# The bulk modulus and transverse speed of sound of crystals that contain scandium

For 14 crystals that contain scandium, the bulk modulus and transverse speed of sound were calculated with PBE using the unnamed plane-wave code, and the results are collected in the following table.

\begin{tabular}{lrrr}
\hline
crystal & structure & bulk modulus (GPa) & transverse speed of sound (km/s) \\
\hline
ScGa5N6 & P3m1 & 162.71 & 3.843 \\
ScAlO3 & R32 & 198.23 & 5.094 \\
ScAl2InO6 & R3 & 173.58 & 4.367 \\
ScHfN2 & P4/nmm & 230.78 & 4.313 \\
ScHfN2 & P4/mmm & 235.26 & 4.410 \\
Sc3GaN4 & Cmmm & 195.04 & 5.067 \\
Sc5InN6 & P2/m & 192.00 & 5.199 \\
ScNbO4 & C2/c & 145.95 & 3.112 \\
ScCu & CsCl type & 88.91 & 2.781 \\
Sc3InN4 & Cmmm & 188.79 & 4.865 \\
Sc3InO6 & R3 & 167.81 & 3.966 \\
ScAlIn4N6 & Cm & 133.32 & 3.148 \\
ScTaO4 & C2/c & 149.96 & 2.842 \\
ScBS2O & Cc & 83.57 & 3.812 \\
\hline
\end{tabular}

The bulk modulus spans from 83.57 GPa for ScBS2O up to 235.26 GPa for ScHfN2 (P4/mmm). A tendency can be seen for the transverse speed of sound to be higher in crystals whose bulk modulus is higher.

Against this trend, ScHfN2 (P4/mmm) has a higher bulk modulus than Sc5InN6 (235.26 GPa and 192.00 GPa), but a transverse speed of sound that is lower, 4.410 km/s as opposed to 5.199 km/s. Taken on their own, the 7 crystals that contain nitrogen give a mean bulk modulus of 191.13 GPa, against 144.00 GPa for the rest.